# Elastic constant C44 and maximum zone-centre phonon frequency without LO shift of crystals with the cubic perovskite structure

This table holds calculated values of elastic constant C44 and maximum zone-centre phonon frequency without LO shift for 12 crystals with the cubic perovskite structure. The calculations used PBEsol and were run in VASP.

```
crystal  C44 (GPa)  max. phonon at Γ, no LO shift (cm⁻¹)
CsPbCl3        4.7                                138.72
TaClF3         9.1                                410.20
CaNbO3        36.0                                662.60
CsMgF3        51.9                                310.02
MgSnO3        53.8                                783.09
GeSnO3        60.0                                757.89
CaSnO3        71.3                                740.81
BaWO3         77.3                                600.87
NaTaO3        79.7                                587.60
SrSnO3        83.3                                690.92
KNbO3         95.0                                487.04
PbTiO3       100.6                                486.58
```

The elastic constant C44 is highest for PbTiO3 at 100.6 GPa and lowest for CsPbCl3 at 4.7 GPa. The maximum zone-centre phonon frequency without LO shift and the elastic constant C44 show no clear relation in this table. The series MgSnO3 53.8 GPa, CaSnO3 71.3 GPa, SrSnO3 83.3 GPa replaces one element by the next heavier one in its group. The elastic constant C44 grows each time.